Calculated mean nearest-neighbour distance, density, maximum zone-centre phonon frequency without LO shift and minimum optical phonon frequency for crystals that contain phosphorus

The values in the table are computed ones: the mean nearest-neighbour distance, density, maximum zone-centre phonon frequency without LO shift and minimum optical phonon frequency of 14 crystals that contain phosphorus, from PBEsol runs in VASP.

| crystal | structure | mean nearest-neighbour distance (Å) | density (g/cm³) | max. phonon at Γ, no LO shift (cm⁻¹) | min. optical phonon at Γ (cm⁻¹) |
|---|---|---|---|---|---|
| AgPO3 | R-3 | 1.84 | 5.922 | 864.3 | 84 |
| AlTlAsP | Pmn2_1 | 2.47 | 5.669 | 406.4 | 17 |
| LiLaCdP2 | Pmmm | 2.62 | 5.553 | 376.3 | 54 |
| AlIn3Sb2P2 | R3m | 2.61 | 4.935 | 326.3 | 27 |
| Al2In2BiP3 | Pm | 2.49 | 4.790 | 367.5 | -29 |
| Ga3InP4 | R3m | 2.37 | 4.352 | 377.6 | 50 |
| Ga2InB2P5 | I-4m2 | 2.18 | 4.159 | 645.2 | 67 |
| AlGaIn2P4 | Pmm2 | 2.42 | 4.118 | 411.9 | 65 |
| SrLiIn3P4 | P-43m | 2.56 | 4.021 | 402.5 | 57 |
| AlInP2 | Pmn2_1 | 2.40 | 3.719 | 425.2 | 52 |
| GaB2P3 | Imm2 | 2.03 | 3.648 | 740.4 | 135 |
| B2PN | R-3m | 1.91 | 3.632 | 776.0 | -660 |
| SrAlP | P4/nmm | 2.51 | 3.087 | 452.1 | -46 |
| NaCaP | P-62m | 2.88 | 2.342 | 292.4 | 131 |

Sorted from the highest density to the lowest density, the list starts with AgPO3 at 5.922 g/cm³ and ends with NaCaP at 2.342 g/cm³. We looked for a trend between the density and the maximum zone-centre phonon frequency without LO shift here and found none worth stating. For Ga2InB2P5 the density is 4.159 g/cm³, for AlGaIn2P4 it is 4.118 g/cm³, almost the same. Their maximum zone-centre phonon frequency without LO shift, on the other hand, is 645.2 cm⁻¹ and 411.9 cm⁻¹. When reading the phonon frequencies below, treat any negative entry as an imaginary frequency, which tells us that the structure is not stable as it stands. Not all of these crystals need be possible to make. Calculations like these cannot settle that, and some of the structures exist only on paper.